## Calculated bulk modulus and band gap for crystals that contain oxygen

For 12 crystals that contain oxygen, the table gives the bulk modulus and band gap as calculated with PBEsol. The calculations were run in the unnamed code. Band gaps calculated with PBEsol are usually smaller than measured ones.

| crystal | bulk modulus (GPa) | band gap (eV) |
|---|---|---|
| Nb6SiC2O3 (C2) | 251.1 | 0.00 |
| AgWO3 (cubic perovskite) | 241.4 | 0.00 |
| Sr2CuO3 (Immm) | 107.5 | 0.00 |
| MgHg3S3O (P3m1) | 64.2 | 0.00 |
| WSn3O8 (Immm) | 162.1 | 0.00 |
| Ba2FeBiO6 (Fm-3m) | 136.3 | 0.00 |
| KNa2AgO2 (I4mm) | 40.0 | 1.79 |
| BaZr2PbO6 (Fm-3m) | 166.2 | 2.93 |
| Sr3TeO6 (R-3) | 101.8 | 3.29 |
| Mg2SiSnO6 (R3) | 165.7 | 3.54 |
| KNa2AsO4 (I-42m) | 43.1 | 3.63 |
| ZrGeO4 (C2/m) | 141.3 | 3.65 |

The lowest bulk modulus belongs to KNa2AgO2, at 40.0 GPa. The highest belongs to Nb6SiC2O3, at 251.1 GPa. In this table, the bulk modulus and the band gap are not related in any clear way.